Films with (010) faces: band gap and ionisation energy

The table lists the band gap and ionisation energy of 9 films with (010) faces, calculated with r2SCAN+D3(BJ) in the unnamed plane-wave code.

```
crystal          crystal structure                    film  band gap (eV)  ionisation energy (eV)
YTaO4(010)                    P2/c                  11.1 Å          4.709                   7.886
NbAlO4(010)                   Pbcn                  16.9 Å          3.131                   7.108
Ga2SiGeO7(010)                  Cm                   4.1 Å          1.405                   6.365
Zn2SiO4(010)                  Pbam                  14.0 Å          2.610                   5.767
AlGa2P3(010)                  Imm2                  11.7 Å          1.402                   5.739
GaIn2AsP2(010)                  Cc                  12.3 Å          1.354                   5.368
Si6As2N4O3(010)                  –  8 Å, As at the surface          1.308                   5.201
Ag2GeTeS2(010)                Imm2                   5.9 Å          0.705                   5.112
YGaIn2N4(010)                   Cm                   7.1 Å          1.208                   4.608
```

Of all entries, YTaO4(010) has the highest ionisation energy, at 7.886 eV, and YGaIn2N4(010) the lowest ionisation energy, at 4.608 eV. Crystals with a larger band gap mostly have a higher ionisation energy as well. Zn2SiO4(010) runs against this tendency: its band gap is larger than that of Ga2SiGeO7(010) (2.610 eV against 1.405 eV), yet its ionisation energy is lower (5.767 eV against 6.365 eV). Splitting the table, we find a mean ionisation energy of 6.465 eV for the 5 crystals that contain oxygen and of 5.207 eV for all others.